**Crystals that contain sulfur: mean nearest-neighbour distance, formation energy and density**

The table lists the mean nearest-neighbour distance, formation energy and density of 12 crystals that contain sulfur, calculated with PET-OMat-S in UPET 0.3.1.

| crystal | structure | mean nearest-neighbour distance (Å) | formation energy (eV/atom) | density (g/cm³) |
|---|---|---|---|---|
| Au3PS3 | R3c | 2.25 | −0.072 | 7.64 |
| FeSbS | P2_1/c | 2.32 | −0.366 | 6.98 |
| Zn5CdS6 | P31m | 2.37 | −0.783 | 4.14 |
| MgGa2Se2S2 | C2 | 2.38 | −0.841 | 3.72 |
| Zn4CdSe4S | Imm2 | 2.48 | −0.698 | 4.98 |
| ZnCd3Se2S2 | Pm | 2.51 | −0.644 | 4.93 |
| ZrS2 | P2_1/c | 2.55 | −1.496 | 4.09 |
| GaIn2Te2S2 | Pm | 2.61 | −0.337 | 4.85 |
| YS | P6_3/mmc | 2.69 | −1.793 | 3.89 |
| Cd3PbS4 | Cmmm | 2.77 | −0.499 | 6.24 |
| Sb2Te2S | C2/m | 2.85 | −0.133 | 5.37 |
| Na4Sb4Se7S | R3m | 2.90 | −0.634 | 4.63 |

- The highest formation energy belongs to Au3PS3 at −0.072 eV/atom, the lowest formation energy to YS at −1.793 eV/atom.
- A higher density tends to go with a higher formation energy.
- FeSbS and Sb2Te2S are an exception. With 6.98 g/cm³ against 5.37 g/cm³, FeSbS has the higher density, yet its formation energy of −0.366 eV/atom is lower than the −0.133 eV/atom of Sb2Te2S.